This entry collects the Drude plasma energy and mean nearest-neighbour distance of 12 crystals of space group Cmmm. The values are results of r2SCAN calculations performed with the unnamed plane-wave code.

```
crystal  Drude plasma energy (eV)  mean nearest-neighbour distance (Å)
MgIn2                       9.385                                3.036
PdPt3                       7.745                                2.767
TaNbMo2                     7.582                                2.751
CuPt3                       7.476                                2.723
NbMo3                       7.453                                2.719
TaWMo4                      6.824                                2.721
Ta5Mo                       6.759                                2.800
TiW3                        6.305                                2.732
NbRu                        6.101                                2.706
TaRu                        5.936                                2.703
NbWSi4                      4.304                                2.649
ZrHf2N                      3.750                                2.236
```

Crystals with a larger mean nearest-neighbour distance tend, on the whole, to have a higher Drude plasma energy as well. Compare Ta5Mo and CuPt3: the mean nearest-neighbour distance is larger for Ta5Mo (2.800 Å against 2.723 Å), whereas the Drude plasma energy of Ta5Mo is lower (6.759 eV against 7.476 eV). This does not follow the tendency. Of the crystals in the table, MgIn2 has the largest mean nearest-neighbour distance, at 3.036 Å, and ZrHf2N the smallest, at 2.236 Å.